Crystals of space group Imma: bulk modulus and mean nearest-neighbour distance

Below are bulk modulus and mean nearest-neighbour distance for 12 crystals of space group Imma. All values come from MACE-MPA-0+D3(BJ) calculations run in MACE.

| crystal | bulk modulus (GPa) | mean nearest-neighbour distance (Å) |
|---|---|---|
| GaInCdO4 | 139 | 2.071 |
| Ca3SiS | 40 | 2.729 |
| ZrSnS4 | 51 | 2.569 |
| ScInN2 | 193 | 2.261 |
| LaYI2O2 | 32 | 2.655 |
| KNbWO6 | 101 | 2.046 |
| MgGaInO4 | 153 | 2.026 |
| Si2PbN4 | 231 | 1.894 |
| MgScGaO4 | 164 | 2.011 |
| ZnAlInO4 | 169 | 1.984 |
| ScZnAlO4 | 181 | 1.967 |
| ZnAlGaO4 | 187 | 1.944 |

Most crystals with a larger mean nearest-neighbour distance have a lower bulk modulus, with some exceptions. The trend does not always hold. ScInN2 has a larger mean nearest-neighbour distance than MgScGaO4 (2.261 Å against 2.011 Å), yet its bulk modulus is higher: 193 GPa compared with 164 GPa.